**Effective hole mass, volume per atom and formation energy for crystals of space group C2/m**

Below are the effective hole mass, volume per atom and formation energy of 12 crystals of space group C2/m, each obtained from a PBE calculation in VASP 6.6.1.

```
crystal     hole mass (mₑ)  volume per atom (Å³)  formation energy (eV/atom)
GePbI4               0.708                39.283                     -0.4219
TlBiTeSe             0.182                33.281                     -0.3738
Pb6Te5O              0.194                33.146                     -0.4354
NaPSe2               1.498                28.168                     -0.4915
Ca4SeCI2             1.976                28.059                     -1.1537
Ba4TaGaO8            3.342                16.318                     -2.6807
Y2HfTiO7             1.562                15.750                     -3.4604
ScBiN2               0.413                14.370                     -0.4470
Y2InN3               0.859                14.210                     -1.0464
YScGaN3              0.429                12.258                     -1.1260
TaNbAl2O8            1.699                10.598                     -2.8357
Li2Al3AuO6           0.368                10.552                     -2.3452
```

Where the effective hole mass is larger, the formation energy is usually lower. One case against the trend: for NaPSe2 the effective hole mass is 1.498 mₑ and the formation energy is -0.4915 eV/atom, for Li2Al3AuO6 the effective hole mass is 0.368 mₑ and the formation energy is -2.3452 eV/atom. The larger effective hole mass here comes with the higher formation energy. Ba4TaGaO8 has the largest effective hole mass in the table (3.342 mₑ), and TlBiTeSe has the smallest effective hole mass (0.182 mₑ).